### Crystals that contain indium: band gap and volume per atom

Here we collect 10 crystals that contain indium together with their band gap and volume per atom. Every value was calculated with LDA, using Quantum ESPRESSO 7.5.

```
crystal     structure  band gap (eV)  volume per atom (Å³)
In3As2P          Imm2           0.00                26.452
GaInAs2        Pmn2_1           0.00                24.607
In6SbAs3N2       P3m1           0.00                23.693
Y3InC           Pm-3m           0.00                22.333
Al2InP3          P3m1           1.12                21.470
ZnIn2AgPt4     P4/mmm           0.00                15.547
InCuO2           R-3m           0.58                13.120
InN         rock salt           0.25                12.169
Ga5InN6         P-3m1           0.49                 9.660
Al3InN4          Cmmm           3.16                 9.164
```

If we compare two crystals, the one with the larger volume per atom will in most cases have the smaller band gap. One exception: Al2InP3 has a larger volume per atom than InN (21.470 Å³ against 12.169 Å³), while its band gap is larger (1.12 eV against 0.25 eV).

As a rule, LDA gives volumes a little below the measured values, and densities correspondingly a little above them.